A table of crystals that contain tin with their minimum direct gaps

For this exercise, the minimum direct gaps of 6 crystals that contain tin were calculated with LDA, using Elk, and collected in the table below. All crystal structures had been relaxed beforehand with rVV10. Only the mean atomic mass was independent of the calculations, being fixed by the formula of each crystal.

| crystal | structure | minimum direct gap (eV) | mean atomic mass (u) |
|---|---|---|---|
| PtSnS4 | P-3m1 | 1.16 | 73.67 |
| GeSnSe2 | Pmc2_1 | 0.85 | 87.32 |
| SnS | Pnma | 0.99 | 75.38 |
| SnSeS | P3m1 | 0.66 | 76.58 |
| SnO | Pmn2_1 | 2.05 | 67.35 |
| SnO | P4/nmm | 1.96 | 67.35 |

Crystals with a larger minimum direct gap mostly had a lower mean atomic mass, though the tendency was not strict. For GeSnSe2 compared with SnSeS, the tendency was reversed. The minimum direct gap was 0.85 eV against 0.66 eV, while the mean atomic mass was 87.32 u against 76.58 u, so GeSnSe2 had the larger minimum direct gap and still the higher mean atomic mass. Averaged over the 3 crystals that contain sulfur, the minimum direct gap was 0.94 eV. The remaining crystals averaged 1.62 eV.